This table summarises the Debye temperature, formation energy, elastic constant C11 and bulk modulus of 11 crystals of space group R3m. Each value comes from a SevenNet-0 calculation run in SevenNet.

| crystal | elastic Debye temperature (K) | formation energy (eV/atom) | C11 (GPa) | bulk modulus (GPa) |
|---|---|---|---|---|
| GaIn4AsP4 | 255 | -0.236 | 90 | 53.3 |
| ZrHfPb2O6 | 329 | -2.539 | 219 | 121.1 |
| ZrHfGe2O6 | 346 | -2.498 | 187 | 95.4 |
| ZrHfSn2O6 | 323 | -2.517 | 185 | 94.5 |
| Hf4TiCN4 | 443 | -1.642 | 403 | 264.0 |
| Hf2NiPtGe2 | 208 | -0.823 | 183 | 139.9 |
| GaIn6N7 | 371 | 0.002 | 196 | 117.7 |
| Co2NiRuSi8 | 229 | -0.436 | 171 | 154.7 |
| Ga5Sb2As2P | 218 | -0.248 | 78 | 48.3 |
| AlAuTe2 | 122 | -0.300 | 55 | 44.7 |
| Hf2PC | 205 | -0.564 | 156 | 122.9 |

The elastic constant C11 and the Debye temperature broadly move together: crystals with a higher elastic constant C11 mostly show a higher Debye temperature. Compare Hf2NiPtGe2 with GaIn4AsP4: the former has the higher elastic constant C11, at 183 GPa against 90 GPa, but its Debye temperature of 208 K is lower than the 255 K of GaIn4AsP4. A second departure from the trend is found for Hf2PC and Ga5Sb2As2P. Although the elastic constant C11 of Hf2PC is higher (156 GPa compared with 78 GPa), its Debye temperature is lower, at 205 K against 218 K for Ga5Sb2As2P. The Debye temperature ranges from 122 K for AlAuTe2 to 443 K for Hf4TiCN4.